Distance to the site's neighbours and density of states near the Fermi level for aluminium-doped crystals

For 8 aluminium-doped crystals, the table reports distance to the site's neighbours and density of states near the Fermi level. All entries come from PBEsol calculations run in Quantum ESPRESSO.

```
crystal  crystal structure                      defect  mean distance to neighbours (Å)  DOS within 0.4 eV of the Fermi level (states/eV per atom)
YSc5N6               P-3m1  Al-doped, cell of 36 atoms                            2.182                                                        0.0
NiSi2             fluorite  Al-doped, cell of 24 atoms                            2.374                                                        0.2
CdGeP2                 R3m  Al-doped, cell of 28 atoms                            2.433                                                        0.2
YRu2Si2             I4/mmm  Al-doped, cell of 25 atoms                            2.450                                                        0.5
FeCo                  R-3m  Al-doped, cell of 32 atoms                            2.504                                                        1.2
TiSi2                 Cmcm  Al-doped, cell of 30 atoms                            2.745                                                        0.3
Nb2InC            P6_3/mmc  Al-doped, cell of 32 atoms                            3.062                                                        0.4
LaZn             CsCl type  Al-doped, cell of 32 atoms                            3.219                                                        0.9
```

Across the table, density of states near the Fermi level mostly increases along with distance to the site's neighbours, so a larger distance to the site's neighbours tends to mean a higher density of states near the Fermi level. Al-doped TiSi2 and Al-doped YRu2Si2 run against this tendency: Al-doped TiSi2 has the larger distance to the site's neighbours of the two (2.745 Å against 2.450 Å), yet its density of states near the Fermi level is lower (0.3 states/eV per atom against 0.5 states/eV per atom). At 3.219 Å, the distance to the site's neighbours of Al-doped LaZn is the largest listed. Al-doped YSc5N6 sits at the other end with 2.182 Å.